For 14 films with (110) faces, the electron affinity and minimum direct gap were calculated with PBEsol using SIESTA 5.4.2, and the results are gathered in the following table. Structural relaxation had been performed earlier with r2SCAN, and the resulting crystal structures were used as they were.

```
crystal         crystal structure              film  electron affinity (eV)  minimum direct gap (eV)
Ge(110)                      Ia-3   4.9 Å, H-capped                    3.24                    1.607
Si(110)                      Ia-3   9.3 Å, H-capped                    3.95                    0.576
LaSO(110)                    Cmce             8.0 Å                    1.60                    2.060
AlAs(110)             zinc blende            10.0 Å                    4.48                    1.242
InAgSe2(110)                I-42d            13.1 Å                    4.63                    0.887
SnC(110)              zinc blende   3.6 Å, H-capped                    1.86                    3.480
MgZn4O5(110)               I4/mmm             8.5 Å                    3.41                    1.564
WSnO4(110)                 I4_1md             9.5 Å                    4.13                    2.044
BaO2(110)                  I4/mmm            16.0 Å                    0.63                    2.145
AlGa2As3(110)              Cmc2_1            11.8 Å                    3.70                    1.506
Cs2PtH3F3(110)               Fmm2             6.2 Å                    2.55                    2.606
AlN(110)              zinc blende             9.3 Å                    2.95                    2.958
SiC(110)              zinc blende  15.4 Å, H-capped                    3.49                    1.582
K2NaAlF6(110)               Fm-3m             8.6 Å                    1.70                    5.656
```

As a rough tendency, rather than a strict rule, the electron affinity is smaller for those crystals whose minimum direct gap is larger. SnC(110) runs against this tendency: its minimum direct gap of 3.480 eV is larger than that of BaO2(110) (2.145 eV), yet its electron affinity, 1.86 eV, is larger than the 0.63 eV found for BaO2(110). Likewise, WSnO4(110) has a larger minimum direct gap than MgZn4O5(110), with 2.044 eV as opposed to 1.564 eV, but its electron affinity is larger: 4.13 eV for WSnO4(110) and 3.41 eV for MgZn4O5(110). Although the minimum direct gap of LaSO(110) (2.060 eV) is almost identical to that of WSnO4(110) (2.044 eV), the two differ markedly in electron affinity, with 1.60 eV against 4.13 eV. Of all the crystals listed, InAgSe2(110) shows the largest electron affinity (4.63 eV), while the smallest electron affinity belongs to BaO2(110) (0.63 eV).